Volume per atom, lattice parameter c and density were calculated for 6 crystals with the rutile structure with vdW-DF in SIESTA and are collected below. Note on mean atomic mass: derived from the formula only.

```
crystal  volume per atom (Å³)   c (Å)  density (g/cm³)  mean atomic mass (u)
MgH2                    10.54  3.0401             1.38                     9
CaF2                    16.57  3.6388             2.61                    26
NbO2                    12.32  2.9658             5.61                    42
WO2                     11.56  2.7439            10.33                    72
ReO2                    11.25  2.7598            10.74                    73
IrO2                    11.20  3.2176            11.08                    75
```

IrO2 has the highest density in the table, 11.08 g/cm³. MgH2 has the lowest, 1.38 g/cm³. Sorting by mean atomic mass reproduces the order by density without exception.